The minimum optical phonon frequency, transverse speed of sound and longitudinal speed of sound of crystals of space group Cm

Below are calculated minimum optical phonon frequency, transverse speed of sound and longitudinal speed of sound for 14 crystals of space group Cm. The calculations used PBE and ran in the unnamed code.

\begin{tabular}{lrrr}
\hline
crystal & min. optical phonon at Γ (cm⁻¹) & transverse speed of sound (km/s) & longitudinal speed of sound (km/s) \\
\hline
Cd2Hg3Te3Se2 & 20.17 & 1.42 & 2.9 \\
ZnCd2HgSe4 & 24.58 & 1.68 & 3.4 \\
Zn3HgTe2SeS & 24.81 & 1.89 & 3.6 \\
CdPb4Te2Se3 & 25.93 & 1.31 & 2.8 \\
Zn3PbTe2SeS & 33.37 & 1.54 & 3.1 \\
Zn3CdSeS3 & 51.99 & 2.41 & 4.6 \\
GaIn2P3 & 53.15 & 2.83 & 5.0 \\
Ga5InP6 & 58.32 & 3.35 & 5.7 \\
YInB2N4 & 69.00 & 2.67 & 5.3 \\
Al6SbAs3P2 & 73.62 & 3.39 & 6.0 \\
Mg2ZnCdO4 & 78.13 & 2.81 & 5.9 \\
YGaIn2N4 & 85.92 & 2.75 & 5.5 \\
Y2HfGeO7 & 98.16 & 2.77 & 5.6 \\
AlGa4InN6 & 128.93 & 4.06 & 7.1 \\
\hline
\end{tabular}

The minimum optical phonon frequency ranges from 20.17 cm⁻¹ for Cd2Hg3Te3Se2 up to 128.93 cm⁻¹ for AlGa4InN6. In most cases, the crystal with the higher longitudinal speed of sound also has the higher minimum optical phonon frequency. Not every crystal fits. Al6SbAs3P2 has a higher longitudinal speed of sound than Y2HfGeO7, 6.0 km/s against 5.6 km/s. Yet its minimum optical phonon frequency is lower, 73.62 cm⁻¹ against 98.16 cm⁻¹. Group the crystals by whether they contain selenium. The 6 that do have a mean minimum optical phonon frequency of 30.14 cm⁻¹. The others have 80.65 cm⁻¹.